### Debye temperature and Young's modulus of crystals of space group I-4 that contain lead, calculated values

The table below lists the Debye temperature and Young's modulus of 9 crystals of space group I-4 that contain lead. I calculated all values with PET-OMAD-S in UPET.

| crystal | elastic Debye temperature (K) | Young's modulus (GPa) |
|---|---|---|
| Ge5SnPb4 | 153.61 | 39.32 |
| CuAgHgPbS4 | 186.62 | 43.86 |
| SiGe4SnPb2 | 198.49 | 54.54 |
| BaW2PbO8 | 230.96 | 59.63 |
| WMoPb2O8 | 241.09 | 64.80 |
| BaMo2PbO8 | 253.50 | 57.08 |
| Si2Ge4SnPb | 256.69 | 73.50 |
| SrW2PbO8 | 256.69 | 70.42 |
| CaMo2PbO8 | 321.43 | 80.27 |

Crystals with a higher Debye temperature mostly have a higher Young's modulus as well. Not every pair follows this. For BaMo2PbO8 the Debye temperature is 253.50 K and for BaW2PbO8 it is 230.96 K, so BaMo2PbO8 has the higher Debye temperature, yet the Young's modulus of BaMo2PbO8, 57.08 GPa, is lower than that of BaW2PbO8, 59.63 GPa. The mean Debye temperature is 260.73 K among the 5 crystals that contain oxygen and 198.85 K among the others. The Debye temperature is nearly the same for BaMo2PbO8 and Si2Ge4SnPb (253.50 K and 256.69 K), yet their Young's moduli differ clearly: 57.08 GPa and 73.50 GPa.